We consider 11 crystals of space group Cm that contain nitrogen. Their static permittivity, electronic permittivity, transverse speed of sound and Young's modulus were calculated at the PBE level with the unnamed plane-wave code and are listed in the table.

```
crystal       static relative permittivity  electronic relative permittivity  transverse speed of sound (km/s)  Young's modulus (GPa)
Al3GaB2N6                               14                               5.0                             5.718                  320.0
AlGa5N6                                 10                               5.7                             4.401                  265.9
YAlGaN3                                 14                               5.9                             3.717                  174.5
ScAlGa4N6                               11                               5.9                             4.104                  216.3
YAlGa4N6                                12                               6.0                             3.828                  200.5
AlGa4InN6                               11                               6.1                             4.063                  238.2
YAlInN3                                 12                               6.2                             3.183                  139.0
ScAl2GaIn2N6                            12                               6.3                             3.670                  178.2
ScGa2N3                                 12                               6.4                             3.733                  179.7
ScAlGa2N4                               53                               8.3                             4.774                  318.4
Sc2AlGaN4                               64                               8.7                             5.047                  306.8
```

Crystals with a higher transverse speed of sound tend to have a higher Young's modulus as well, although the trend is not strict. Compared with ScAl2GaIn2N6, YAlGaN3 has a higher transverse speed of sound (3.717 km/s versus 3.670 km/s) but a Young's modulus that is lower (174.5 GPa versus 178.2 GPa), contrary to the general tendency.

Among these crystals, Al3GaB2N6 has the highest Young's modulus, 320.0 GPa, and YAlInN3 the lowest, 139.0 GPa. A mean Young's modulus of 171.3 GPa is found for the 3 crystals that contain yttrium, compared with 252.9 GPa for the rest.